Reading a table of crystals of space group R3m that contain bromine: lattice parameter c and band gap

Consider the following 9 crystals of space group R3m that contain bromine. Their lattice parameter c and band gap were calculated using SIESTA at the PBE level, and the results are given in the table. Unlike the other columns, the mean atomic mass needs no calculation beyond the formula itself. Band gaps calculated with PBE are usually smaller than measured ones.

| crystal | c (Å) | band gap (eV) | mean atomic mass (u) |
|---|---|---|---|
| MnAgBr2 | 25.98 | 0.0 | 80.65 |
| NiAgAsBr | 22.37 | 0.0 | 80.35 |
| CoAgBr2 | 21.30 | 0.0 | 81.65 |
| Mn2PBr | 21.20 | 0.0 | 55.19 |
| NaAuBrCl | 20.77 | 0.6 | 83.83 |
| NaAgBrCl | 19.76 | 2.4 | 61.55 |
| NaLiBrCl | 19.56 | 4.5 | 36.32 |
| NaCuBrCl | 19.06 | 1.5 | 50.47 |
| Cs2TiBr3Cl3 | 18.18 | 1.6 | 73.31 |

Crystals with a larger lattice parameter c tend, on the whole, to have a smaller band gap. Compare NaAgBrCl with NaCuBrCl. The lattice parameter c of NaAgBrCl is larger (19.76 Å against 19.06 Å), while its band gap is larger (2.4 eV against 1.5 eV). At one end of the range of lattice parameters c stands MnAgBr2, with 25.98 Å. At the other end is Cs2TiBr3Cl3, with 18.18 Å.